### Results for films with (110) faces: work function and mean nearest-neighbour distance

The table below gives the work function and mean nearest-neighbour distance of 12 films with (110) faces, as calculated with PBE in Quantum ESPRESSO.

| crystal | crystal structure | film | work function (eV) | mean nearest-neighbour distance (Å) |
|---|---|---|---|---|
| AuPd(110) | CsCl type | 11.4 Å | 5.3 | 2.777 |
| Cu3Pt(110) | Pmmm | 4.3 Å | 5.2 | 2.594 |
| CoSi2(110) | fluorite | 11.4 Å | 4.9 | 2.309 |
| RuSi(110) | CsCl type | 4.2 Å | 4.8 | 2.472 |
| Al2NiCu(110) | P4/mmm | 8.3 Å | 4.7 | 2.491 |
| CoTe2(110) | Pa-3 | 4.4 Å | 4.6 | 2.466 |
| Na2SeO(110) | P4/mmm | 6.2 Å | 4.3 | 2.521 |
| InBi(110) | zinc blende | 19.4 Å | 4.1 | 2.956 |
| Nb4PBr(110) | P4mm | 4.8 Å | 4.1 | 2.582 |
| ZrTiSi4(110) | F222 | 8.6 Å | 4.0 | 2.545 |
| PbBi(110) | P4/mmm | 10.0 Å | 3.7 | 3.398 |
| HfTi3N4(110) | P4/mmm | 6.5 Å | 2.7 | 2.079 |

Of all crystals listed, AuPd(110) has the largest work function, at 5.3 eV, and HfTi3N4(110) the smallest, at 2.7 eV. No clear tendency is found when the work function is compared with the mean nearest-neighbour distance in this set. For Cu3Pt(110) and Nb4PBr(110), the mean nearest-neighbour distance is nearly the same, 2.594 Å against 2.582 Å. Their work functions, however, are clearly different, 5.2 eV against 4.1 eV.